**Crystals of space group R3m: minimum direct gaps**

Calculated minimum direct gaps are given for 16 crystals of space group R3m. The calculations used r2SCAN and were run in GPAW 26.7.0. The crystal structures had been relaxed with PBE before these calculations. The mean atomic mass is not a calculated quantity. It follows directly from the chemical formula.

<table>
<tr><th>crystal</th><th>mean atomic mass (u)</th><th>minimum direct gap (eV)</th></tr>
<tr><td>CdPbTeSe</td><td>131.55</td><td>1.169</td></tr>
<tr><td>Ga2AsP</td><td>61.34</td><td>1.227</td></tr>
<tr><td>PbZrO3</td><td>69.28</td><td>3.503</td></tr>
<tr><td>GaAlSb2</td><td>85.06</td><td>0.530</td></tr>
<tr><td>HgZnTe2</td><td>130.29</td><td>0.326</td></tr>
<tr><td>ZrTiPb2O6</td><td>64.95</td><td>3.177</td></tr>
<tr><td>GaInAsP</td><td>72.61</td><td>0.565</td></tr>
<tr><td>In2AsP</td><td>83.88</td><td>0.268</td></tr>
<tr><td>AlInP2</td><td>50.94</td><td>1.917</td></tr>
<tr><td>AlInAsP</td><td>61.92</td><td>1.125</td></tr>
<tr><td>Al2AsP</td><td>39.96</td><td>2.633</td></tr>
<tr><td>GaAlP2</td><td>39.66</td><td>2.211</td></tr>
<tr><td>K4ZnAsP</td><td>46.81</td><td>1.218</td></tr>
<tr><td>SnPbTeS</td><td>121.39</td><td>0.459</td></tr>
<tr><td>NaLiICl</td><td>48.07</td><td>3.987</td></tr>
<tr><td>K4ZnBiAs</td><td>72.24</td><td>0.876</td></tr>
</table>

Of the crystals listed, NaLiICl has the largest minimum direct gap, at 3.987 eV, and In2AsP the smallest, at 0.268 eV. In general, the minimum direct gap is smaller where the mean atomic mass is higher. The relation is a tendency, not a rule. A counterexample is PbZrO3 against K4ZnAsP: its mean atomic mass is higher (69.28 u against 46.81 u), but its minimum direct gap of 3.503 eV is larger than the 1.218 eV of K4ZnAsP. The same inconsistency appears for CdPbTeSe relative to In2AsP. CdPbTeSe has the higher mean atomic mass (131.55 u vs. 83.88 u), whereas its minimum direct gap is larger (1.169 eV vs. 0.268 eV). For the series Al2AsP 2.633 eV, Ga2AsP 1.227 eV, In2AsP 0.268 eV, in which only one element changes down its group, each step lowers the minimum direct gap.